### Debye temperature, shear modulus and mean nearest-neighbour distance of crystals that contain strontium

PBE calculations in VASP give the Debye temperature, shear modulus and mean nearest-neighbour distance of the 15 crystals that contain strontium listed here.

```
crystal              elastic Debye temperature (K)  shear modulus (GPa)  mean nearest-neighbour distance (Å)
SrI2 (fluorite)                              119.0                  6.8                               3.4941
SrLi3InTe4 (P-43m)                           147.6                  8.1                               2.8983
SrMg (CsCl type)                             214.4                 11.8                               3.6254
SrGa2Pd2 (I4/mmm)                            170.9                 13.7                               2.7233
SrCdF4 (P4/mmm)                              276.4                 20.8                               2.4330
SrIn2SbP (P6_3mc)                            230.8                 24.3                               2.8634
SrPb3Se4 (Pm-3m)                             202.7                 25.6                               3.1171
SrHfSb2Te2 (P4mm)                            207.1                 26.9                               3.0810
BaSr3F8 (Pm-3m)                              332.0                 29.3                               2.5670
SrInN (P4_2/mmc)                             281.2                 30.6                               2.3899
SrAl2 (cubic Laves)                          385.0                 37.5                               3.1004
Sr6BiAsN2 (Fm-3m)                            298.2                 37.9                               2.8112
BaSrZr2O6 (Pmm2)                             507.8                 80.0                               2.2417
BaSrNb2O6 (Fm-3m)                            518.2                 85.7                               2.2178
BaSrHf2O6 (P4/mmm)                           485.9                100.0                               2.2477
```

The Debye temperature ranges from 119.0 K for SrI2 to 518.2 K for BaSrNb2O6. Crystals with a higher Debye temperature mostly have a higher shear modulus as well. Exceptions exist. For SrCdF4, the Debye temperature is 276.4 K and the shear modulus 20.8 GPa, for SrHfSb2Te2 they are 207.1 K and 26.9 GPa, so the Debye temperature of SrCdF4 is higher while its shear modulus is lower. SrMg is a further exception: its Debye temperature is higher than that of SrPb3Se4 (214.4 K against 202.7 K), yet its shear modulus is lower (11.8 GPa against 25.6 GPa). Averaged over the 3 crystals that contain oxygen, the Debye temperature is 504.0 K, against 238.8 K for the others.